Below, the defect formation energy and gap between filled and empty levels of 10 point defects in crystals that contain arsenic are shown. These values were obtained from r2SCAN calculations in VASP.

| crystal | crystal structure | defect | defect formation energy (eV) | gap between filled and empty levels (eV) |
|---|---|---|---|---|
| Ga7SbAs5P | R3m | Sb interstitial, cell of 43 atoms | 4.37 | 0.00 |
| Al4Sb2AsP | Pm | P vacancy, cell of 31 atoms | 4.11 | 0.00 |
| Al4BAs5 | R3m | As vacancy (site 2 of 5), cell of 29 atoms | 3.17 | 0.00 |
| MgSiAs2 | I-42d | As vacancy, cell of 31 atoms | 3.15 | 0.07 |
| In6As5P | P3m1 | As vacancy (site 2 of 5), cell of 35 atoms | 2.95 | 0.00 |
| AlIn2AsP2 | P3m1 | P-on-In antisite (next to 3 As and 1 P), cell of 24 atoms | 2.39 | 0.08 |
| BeSnAsP | Cc | As vacancy, cell of 31 atoms | 2.10 | 0.00 |
| Ca3As2P | P-62m | As-on-P antisite, cell of 36 atoms | 0.02 | 0.15 |
| Al5GaAs3P2N | Cm | P-on-As antisite (site 2 of 3), cell of 36 atoms | −0.27 | 0.47 |
| Ga3AsN2 | Cmc2_1 | F interstitial, cell of 37 atoms | −0.98 | 0.57 |

A tendency is seen between defect formation energy and gap between filled and empty levels. Where the defect formation energy is higher, the gap between filled and empty levels is mostly smaller. The As vacancy in MgSiAs2 is an exception. Its defect formation energy is higher than that of the As vacancy in BeSnAsP (3.15 eV against 2.10 eV). Yet its gap between filled and empty levels, 0.07 eV, is larger than that of the As vacancy in BeSnAsP, 0.00 eV. A mean gap between filled and empty levels of 0.35 eV is obtained for the 3 crystals that contain gallium. The remaining crystals give 0.04 eV.

The defects carry no charge. Energies are stated for exchange of atoms with the pure elements.